# Density, lattice parameter a and Fermi velocity calculated for crystals of space group R3m

For 7 crystals of space group R3m, the density, lattice parameter a and Fermi velocity were calculated with OFR2 using VASP, and the results are collected in the table. The mean atomic mass was derived from the formula of each crystal rather than calculated.

```
crystal  density (g/cm³)  mean atomic mass (u)  a (Å)  mean Fermi velocity (×10⁵ m/s)
ZrHfCN            10.097                 73.93  3.251                             8.5
ZrTiCN             6.170                 41.28  3.159                             6.6
ZrNbCN             7.508                 52.54  3.199                             6.5
BaNiCu2            6.706                 80.78  4.171                             4.8
BaZn2Ni            6.218                 81.70  4.269                             4.6
AlBSbAs            4.619                 58.62  3.854                             3.9
BaNiIr2           10.884                145.12  4.319                             1.1
```

In this set, the Fermi velocity was highest for ZrHfCN, with 8.5 ×10⁵ m/s, and lowest for BaNiIr2, with 1.1 ×10⁵ m/s. Across the table, the Fermi velocity was generally lower for crystals whose lattice parameter a was larger. The tendency did not hold for ZrHfCN and ZrTiCN. Although the lattice parameter a of ZrHfCN was larger (3.251 Å, compared with 3.159 Å), its Fermi velocity came out higher (8.5 ×10⁵ m/s, compared with 6.6 ×10⁵ m/s). Splitting the table gave a mean Fermi velocity of 7.2 ×10⁵ m/s for the 3 crystals that contain zirconium and of 3.6 ×10⁵ m/s for the rest. These calculations did not show whether all of these crystals can be made, and some of them exist only on paper.